Films that contain indium: surface energy and mean nearest-neighbour distance

Listed below are 15 films that contain indium together with their surface energy and mean nearest-neighbour distance, as calculated in SevenNet at the SevenNet-l3i5 level.

```
crystal,crystal structure,film,surface energy (J/m²),mean nearest-neighbour distance (Å)
ScInO3(11-20),R3c,10.8 Å,1.25,2.07
MgIn2N2(11-20),R-3m,6.7 Å,0.95,2.15
In5AsN4(100),Imm2,5.5 Å,0.84,2.17
Sc5InN6(100),C2/m,14.4 Å,2.46,2.19
Sc3In2N5(100),C2/m,18.4 Å,1.54,2.21
Y2ScInN4(11-20),R-3m,8.4 Å,1.91,2.23
Ga2InAsP2(010),Cm,4.0 Å,0.50,2.38
AlInP2(110),Pmc2_1,10.4 Å,0.65,2.40
GaInP2(110),I-42d,8.0 Å,0.63,2.41
AlInAsP(11-20),R3m,6.2 Å,0.57,2.45
Al3In2As5(100),I-4m2,4.1 Å,0.48,2.49
InAuAsCl(100),Pmn2_1,4.1 Å,0.07,2.53
InCuAu(001),Cmcm,9.1 Å,0.74,2.74
In2SbAs(100),P-4m2,20.4 Å,0.33,2.76
GaInBi2(001),P4_2/nmc,14.8 Å,0.12,3.00
```

There is a tendency, rather than a strict rule, for a higher surface energy to accompany a smaller mean nearest-neighbour distance. The trend does not hold for InCuAu(001) and Ga2InAsP2(010). Although the surface energy of InCuAu(001) is higher (0.74 J/m² against 0.50 J/m²), its mean nearest-neighbour distance of 2.74 Å is larger than the 2.38 Å of Ga2InAsP2(010).